Below are 11 indium-doped crystals with their change in volume per atom and distance to the site's neighbours. The values come from calculations with PET-OMat-S+D3(BJ), run in UPET 0.3.1.

| crystal | crystal structure | defect | change in volume (%) | mean distance to neighbours (Å) |
|---|---|---|---|---|
| SiGe7 | P3m1 | In-doped, cell of 72 atoms | 0.7 | 2.5571 |
| KGaF4 | I-4m2 | In-doped, cell of 30 atoms | 2.0 | 2.0141 |
| SiPbAs2 | R3m | In-doped, −1.5% biaxial strain in the (0001) plane, cell of 28 atoms | -0.5 | 2.7020 |
| GeO2 | P3_121 | In-doped, cell of 27 atoms | 2.6 | 2.0390 |
| CdPbI4 | P3m1 | In-doped, cell of 24 atoms | 1.0 | 3.1405 |
| Si2GeO6 | C2 | In-doped, cell of 36 atoms | 2.5 | 2.0186 |
| LaAlO3 | R-3c | In-doped, cell of 40 atoms | 4.0 | 2.0972 |
| Zn2SeS | R3m | In-doped, cell of 28 atoms | 2.3 | 2.5536 |
| WS2 | R3m | In-doped, cell of 48 atoms | 1.5 | 2.5551 |
| Al2CdS4 | spinel | In-doped, cell of 28 atoms | 2.2 | 2.5997 |
| ZrHf3O8 | P-42m | In-doped, cell of 48 atoms | 1.3 | 2.1136 |

The change in volume per atom is largest for In-doped LaAlO3 (4.0 %) and smallest for In-doped SiPbAs2 (-0.5 %). Crystals with a larger distance to the site's neighbours mostly have a smaller change in volume per atom.

One exception is In-doped LaAlO3 against In-doped KGaF4. In-doped LaAlO3 has the larger distance to the site's neighbours (2.0972 Å against 2.0141 Å), but its change in volume per atom is larger: 4.0 % against 2.0 %. In-doped LaAlO3 and In-doped ZrHf3O8 nearly match in distance to the site's neighbours, at 2.0972 Å and 2.1136 Å. They differ clearly in change in volume per atom, at 4.0 % and 1.3 %. The table can be split by whether the crystals contain oxygen. The 4 that do have a mean change in volume per atom of 2.6 %. The others have a mean of 1.3 %.